## Films that contain hafnium: mean nearest-neighbour distance and surface energy

Scope: 17 films that contain hafnium. Quantities: mean nearest-neighbour distance and surface energy. All were calculated with PET-MAD-S 1.6 in UPET.

<table>
<tr><th>crystal</th><th>crystal structure</th><th>film</th><th>mean nearest-neighbour distance (Å)</th><th>surface energy (J/m²)</th></tr>
<tr><td>SrHfBiSb(11-20)</td><td>R3m</td><td>8.5 Å</td><td>2.94</td><td>0.761</td></tr>
<tr><td>HfIr3(111)</td><td>Cu3Au type</td><td>9.2 Å</td><td>2.71</td><td>2.702</td></tr>
<tr><td>HfCu(110)</td><td>CsCl type</td><td>9.0 Å</td><td>2.68</td><td>1.862</td></tr>
<tr><td>HfRe2(10-10)</td><td>P6_3/mmc</td><td>4.5 Å</td><td>2.63</td><td>3.200</td></tr>
<tr><td>ZrHfSi2(010)</td><td>P2_1/m</td><td>3.8 Å</td><td>2.56</td><td>1.959</td></tr>
<tr><td>ZrHf2C3(001)</td><td>Immm</td><td>9.9 Å</td><td>2.23</td><td>3.767</td></tr>
<tr><td>HfN(001)</td><td>rock salt</td><td>11.4 Å</td><td>2.21</td><td>1.444</td></tr>
<tr><td>Hf2TiNbC4(010)</td><td>C2/m</td><td>4.8 Å</td><td>2.18</td><td>3.900</td></tr>
<tr><td>Zr2Hf2N3(11-20)</td><td>R3m</td><td>8.1 Å</td><td>2.15</td><td>2.440</td></tr>
<tr><td>HfTiN2(110)</td><td>P4/mmm</td><td>4.4 Å</td><td>2.13</td><td>1.491</td></tr>
<tr><td>HfTaN2(11-20)</td><td>P-6m2</td><td>7.5 Å</td><td>2.13</td><td>2.782</td></tr>
<tr><td>Hf2TiC3(10-10)</td><td>P-3m1</td><td>8.4 Å</td><td>2.12</td><td>4.065</td></tr>
<tr><td>HfWN2(11-20)</td><td>P-6m2</td><td>7.4 Å</td><td>2.11</td><td>2.685</td></tr>
<tr><td>HfTi2CN2(010)</td><td>Imm2</td><td>4.3 Å</td><td>2.10</td><td>1.772</td></tr>
<tr><td>HfTiC2(11-20)</td><td>R-3m</td><td>6.3 Å</td><td>2.06</td><td>3.727</td></tr>
<tr><td>ZrHfO4(010)</td><td>P2_1/m</td><td>3.6 Å</td><td>1.99</td><td>1.098</td></tr>
<tr><td>HfMoO5(010)</td><td>Cm</td><td>9.6 Å</td><td>1.86</td><td>0.350</td></tr>
</table>

The surface energy of Hf2TiC3(10-10) is the highest in the set (4.065 J/m²). The surface energy of HfMoO5(010) is the lowest (0.350 J/m²). No clear link between the mean nearest-neighbour distance and the surface energy appears in these results.

For crystals that contain carbon (5 of them), the average surface energy is 3.446 J/m². For the others it is 1.898 J/m². HfTiN2(110) and Hf2TiC3(10-10) have nearly the same mean nearest-neighbour distance (2.13 Å and 2.12 Å). Their surface energy differs clearly: 1.491 J/m² against 4.065 J/m².